# Germanium vacancies: maximum gap near the Fermi level and maximum atomic spin moment

For each of 6 germanium vacancies, the table gives maximum gap near the Fermi level and maximum atomic spin moment. These are rSCAN results obtained with VASP. The crystal structures were relaxed beforehand with PBEsol.

<table>
<tr><th>crystal</th><th>crystal structure</th><th>defect</th><th>max. gap near the Fermi level (eV)</th><th>max. spin moment of an atom (μB)</th></tr>
<tr><td>SiGeO4</td><td>Cmmm</td><td>Ge vacancy, +2% biaxial strain in the (001) plane, cell of 23 atoms</td><td>3.161</td><td>0.532</td></tr>
<tr><td>Ge3N4</td><td>P6_3/m</td><td>Ge vacancy, cell of 27 atoms</td><td>0.994</td><td>0.706</td></tr>
<tr><td>GeO2</td><td>P3_221</td><td>Ge vacancy, cell of 26 atoms</td><td>1.618</td><td>0.873</td></tr>
<tr><td>Ge3SnO8</td><td>Immm</td><td>Ge vacancy (site 2 of 2), cell of 35 atoms</td><td>1.633</td><td>0.515</td></tr>
<tr><td>Si2GeN4</td><td>Imma</td><td>Ge vacancy, cell of 27 atoms</td><td>0.749</td><td>0.448</td></tr>
<tr><td>SiGe5N8</td><td>Pm</td><td>Ge vacancy (site 1 of 5), cell of 27 atoms</td><td>1.562</td><td>0.787</td></tr>
</table>

Of the crystals listed, the Ge vacancy in GeO2 has the largest maximum atomic spin moment and the Ge vacancy in Si2GeN4 the smallest. Sorting by maximum atomic spin moment gives no clear pattern in maximum gap near the Fermi level.